The band gaps of 8 crystals that contain oxygen were calculated with HSEsol in VASP and are listed below. Structures: relaxed with LDA before these calculations. Unlike the other columns, the mean atomic mass is not a result of the calculations but of the formula.

| crystal | structure | mean atomic mass (u) | band gap (eV) |
|---|---|---|---|
| SiO2 | P3_121 | 20 | 7.8 |
| TiO2 | P3_121 | 27 | 5.1 |
| TiO2 | P4_2/mnm | 27 | 3.4 |
| GeO2 | P3_121 | 35 | 5.4 |
| BaCaTi2O6 | Amm2 | 37 | 3.5 |
| SnO2 | P3_121 | 50 | 3.0 |
| Ba2TiSnO6 | Pmm2 | 54 | 3.8 |
| HfO2 | rutile | 70 | 5.6 |

SiO2 has the largest band gap in the table, 7.8 eV, and SnO2 the smallest, 3.0 eV. No clear link between band gap and mean atomic mass is visible here.

The band gap falls step by step along SiO2 7.8 eV, GeO2 5.4 eV, SnO2 3.0 eV, where one element is replaced by the next in its group. Of the crystals, 4 contain titanium. Their mean band gap is 3.9 eV, against 5.5 eV for the others.